Overview of volumes per atom in crystals that contain oxygen

This table collects 8 crystals that contain oxygen. Their volumes per atom were calculated with VASP at the PBEsol+D3 level. The mean atomic mass is not a calculated result. It follows directly from the formula.

| crystal | structure | volume per atom (Å³) | mean atomic mass (u) |
|---|---|---|---|
| Sr3SnO | Pm-3m | 25.89 | 79.5 |
| Cu2O | Pn-3m | 12.39 | 47.7 |
| BiClO | P4/nmm | 18.00 | 86.8 |
| NiO | rock salt | 8.64 | 37.3 |
| TiO2 | P4_2/mnm | 10.24 | 26.6 |
| BaTiO3 | P4mm | 12.62 | 46.6 |
| CaO | I4_1md | 13.30 | 28.0 |
| BPO4 | I-4 | 10.36 | 17.6 |

At the upper end of the volume per atom range is Sr3SnO, with 25.89 Å³. At the lower end is NiO, with 8.64 Å³. There is a general trend in the table for the mean atomic mass to be higher where the volume per atom is larger. One exception is CaO. Its volume per atom is larger than that of Cu2O (13.30 Å³ against 12.39 Å³), yet its mean atomic mass is lower (28.0 u against 47.7 u).